# Crystals of space group P3m1: minimum direct gaps

For 14 crystals of space group P3m1, HSE06@PBE calculations in GPAW yield the minimum direct gaps shown in the table. The crystal structures come from an earlier relaxation with LDA. We take the mean atomic mass from the formula. It is not a calculation result.

| crystal | minimum direct gap (eV) | mean atomic mass (u) |
|---|---|---|
| AlBN2 | 6.43 | 16.5 |
| Al3BN4 | 5.92 | 18.5 |
| Mg3ZnO4 | 4.05 | 25.3 |
| Mg3ZnS4 | 4.00 | 33.3 |
| MgZn5O6 | 2.90 | 37.3 |
| Zn8SeS7 | 2.96 | 51.7 |
| MgCd3O4 | 1.44 | 53.2 |
| Al6SbAs5 | 1.59 | 54.9 |
| AlGaIn6N8 | 1.42 | 56.1 |
| Mg3ZnSe4 | 3.06 | 56.8 |
| GaIn2P3 | 1.46 | 65.4 |
| In3AsP2 | 1.06 | 80.2 |
| Zn2TeSe | 1.47 | 84.3 |
| Zn2CdTe3 | 1.84 | 104.3 |

Crystals with a higher mean atomic mass mostly have a smaller minimum direct gap. One exception is Zn2CdTe3 compared with AlGaIn6N8. Its mean atomic mass is higher (104.3 u against 56.1 u), while its minimum direct gap is larger (1.84 eV against 1.42 eV). Mg3ZnSe4 also breaks the pattern. It has the higher mean atomic mass (56.8 u against 53.2 u for MgCd3O4), yet its minimum direct gap is larger (3.06 eV against 1.44 eV). Moving one element down its group, the minimum direct gap falls at each step: Mg3ZnO4 4.05 eV, Mg3ZnS4 4.00 eV, Mg3ZnSe4 3.06 eV.